**Gap between filled and empty levels and maximum atomic spin moment of chlorine-doped crystals**

Values of gap between filled and empty levels and maximum atomic spin moment are given for 15 chlorine-doped crystals. All were obtained from PBEsol calculations performed with GPAW.

| crystal | crystal structure | defect | gap between filled and empty levels (eV) | max. spin moment of an atom (μB) |
|---|---|---|---|---|
| W2MoSe3S3 | – | Cl-doped, sheet, cell of 27 atoms | 0.09 | 0.32 |
| Fe3PO7 | R3m | Cl-doped, cell of 33 atoms | 0.00 | 3.92 |
| Ba3Sr3P4O16 | C2/m | Cl-doped, cell of 26 atoms | 0.90 | 0.26 |
| VCu3Se4 | P-43m | Cl-doped, cell of 32 atoms | 0.00 | 0.87 |
| ZrHfSi2O8 | I-4 | Cl-doped, cell of 24 atoms | 0.06 | 0.43 |
| Cs6ZnSnS6 | Cm | Cl-doped, cell of 28 atoms | 0.24 | 0.17 |
| CaCrF4 | I4/mcm | Cl-doped, cell of 24 atoms | 1.22 | 3.42 |
| MnP2O6 | P-31m | Cl-doped, cell of 27 atoms | 0.03 | 4.39 |
| TiO2 | P3_121 | Cl-doped, cell of 27 atoms | 0.00 | 0.23 |
| SiGeS4 | I-4 | Cl-doped, cell of 30 atoms | 0.29 | 0.17 |
| Y3ScO6 | P3m1 | Cl-doped, cell of 30 atoms | 0.00 | 0.09 |
| As2S3 | – | Cl-doped, sheet, cell of 20 atoms | 0.59 | 0.26 |
| K3SbSe4 | R3c | Cl-doped, cell of 32 atoms | 0.06 | 0.13 |
| Al2TeSe | – | Cl-doped, sheet, cell of 36 atoms | 0.00 | 0.03 |
| GeSnSeS3 | P1 | Cl-doped, cell of 36 atoms | 0.19 | 0.18 |

In this table the maximum atomic spin moment and the gap between filled and empty levels show no clear relation.